**Calculated maximum atomic spin moments of crystals that contain manganese**

For 8 crystals that contain manganese, the maximum atomic spin moments were computed with TPSS, using VASP 6.6.1. The results are given in the table. We took the structures as relaxed with PBEsol and did not relax them again. Unlike the other columns, the mean atomic mass follows from the chemical formula and needs no calculation.

```
crystal	structure	max. spin moment of an atom (μB)	mean atomic mass (u)
MnCdTe2	Pmmm	4.2	105.6
MnZnTe2	Pmmm	4.0	93.9
Mn2GaPt	Pmmm	3.2	93.7
MnHgSeS	Cm	4.2	91.6
Mn2SeS	P3m1	4.4	55.2
Sr2TiMnO6	Fm-3m	2.6	37.4
MnCr2O4	spinel	4.4	31.8
NaMnO2	P-1	3.5	27.5
```

We see no clear trend connecting the maximum atomic spin moment to the mean atomic mass here.